**Point defects in crystals that contain silicon: density of states near the Fermi level, distance to the site's neighbours and change in volume per atom**

For 8 point defects in crystals that contain silicon, the table gives the density of states near the Fermi level, distance to the site's neighbours and change in volume per atom as calculated in VASP at the PBEsol level.

| crystal | crystal structure | defect | DOS within 0.4 eV of the Fermi level (states/eV per atom) | mean distance to neighbours (Å) | change in volume (%) |
|---|---|---|---|---|---|
| ZrTi2PtSi4 | Pm | Al-doped, cell of 32 atoms | 0.6 | 2.670 | 0.56 |
| SrAuSi3 | I4mm | Ge-doped, cell of 25 atoms | 0.3 | 2.595 | 0.87 |
| Si5GeC4 | Cm | P-doped, cell of 30 atoms | 0.1 | 1.833 | -0.58 |
| PdPtSi2 | Pmn2_1 | 12.5% Co | 0.3 | 2.570 | -1.38 |
| Ti2Pd3Si2 | R3m | W-doped, cell of 28 atoms | 0.6 | 2.878 | -0.03 |
| PdPt3Si3Ge | Pm | 16.7% Ga | 0.2 | 2.664 | 0.45 |
| NiPtSi2 | P4mm | 25% Au | 0.3 | 2.537 | 1.60 |
| CoNiSi4 | P4/mmm | 6.25% As, −1% biaxial strain in the (001) plane | 0.2 | 2.338 | 0.95 |

Knowing the change in volume per atom of a crystal in this table tells little about its distance to the site's neighbours. Of all entries, NiPtSi2 with 25% Au has the largest change in volume per atom (1.60 %) and PdPtSi2 with 12.5% Co the smallest change in volume per atom (-1.38 %). The 3 crystals that contain palladium have a mean change in volume per atom of -0.32 %, the others a mean of 0.68 %.